## Defect formation energy, outward shift of the neighbours and gap between filled and empty levels in a set of sulfur vacancies

Here we have 7 sulfur vacancies, and for each of them the defect formation energy, outward shift of the neighbours and gap between filled and empty levels as calculated with r2SCAN+D3(BJ). The calculations were run in the unnamed code.

```
crystal,crystal structure,defect,defect formation energy (eV),mean outward shift of neighbours (Å),gap between filled and empty levels (eV)
RbInS2,I4/mcm,"S vacancy, cell of 31 atoms",3.0,-0.2,1.834
WMo3S8,Imm2,"S vacancy (site 4 of 4), cell of 23 atoms",3.5,0.0,0.445
WMoS4,Pm,"S vacancy (site 2 of 4), cell of 35 atoms",3.3,0.0,0.599
La3SO3,R-3,"S vacancy, cell of 27 atoms",5.6,0.0,0.339
LuHS,P4/nmm,"S vacancy, cell of 23 atoms",4.5,0.0,0.000
Mo4Te3S5,P3m1,"S vacancy (site 4 of 5), cell of 35 atoms",3.7,0.0,0.000
Hf2SnSe3S3,P3m1,"S vacancy (site 2 of 3), cell of 62 atoms",2.3,0.1,0.598
```

There is an inverse tendency here: a higher defect formation energy usually comes with a smaller gap between filled and empty levels. The S vacancy in La3SO3 does not fit this tendency: its defect formation energy is higher than that of the S vacancy in Mo4Te3S5 (5.6 eV against 3.7 eV), yet its gap between filled and empty levels is larger (0.339 eV against 0.000 eV). Of all the crystals listed, the S vacancy in La3SO3 has the highest defect formation energy (5.6 eV) and the S vacancy in Hf2SnSe3S3 the lowest (2.3 eV). Each defect is neutral, and its energy is for atoms exchanged with the pure elements.